# Computed band gap and effective electron mass of selected crystals that contain bromine

For 16 crystals that contain bromine, the band gap and effective electron mass were calculated with CP2K 2026.2 at the PBE level. The results are given in the table. The calculations were based on structures relaxed in advance with PBEsol.

| crystal | structure | band gap (eV) | electron mass (mₑ) |
|---|---|---|---|
| LiCrPBr | P3m1 | 0.483 | 1.042 |
| NaSr2BrO6 | Fm-3m | 0.858 | 0.484 |
| Cs6Br3ClO | R-3c | 2.073 | 0.371 |
| Cs12Br5Cl3O2 | R32 | 2.164 | 0.376 |
| Cs6BrCl3O | R-3c | 2.271 | 0.388 |
| CsInBrCl | P4mm | 2.642 | 0.326 |
| CsZnBr3 | P6_3/mmc | 3.317 | 0.314 |
| Na4TlBrCl4 | R-3m | 3.472 | 1.073 |
| Cs3RbI2Br2 | R-3m | 3.982 | 0.364 |
| Na4Br3Cl | Pm-3m | 4.390 | 0.333 |
| Li3IBr2 | I4/mmm | 4.427 | 0.348 |
| K6BrCl5 | Cmmm | 4.562 | 0.385 |
| Na2BrCl | P4/mmm | 4.606 | 0.353 |
| Na4BrCl3 | Pm-3m | 4.879 | 0.375 |
| BaBrF | P4/nmm | 5.390 | 0.623 |
| Li4BrCl3 | C2/m | 5.593 | 0.439 |

No clear relation between the band gap and the effective electron mass is apparent in this table. Of all entries, Na4TlBrCl4 has the largest effective electron mass and CsZnBr3 the smallest, with 1.073 mₑ and 0.314 mₑ respectively.

As a rule, smaller band gaps are calculated with PBE than are measured.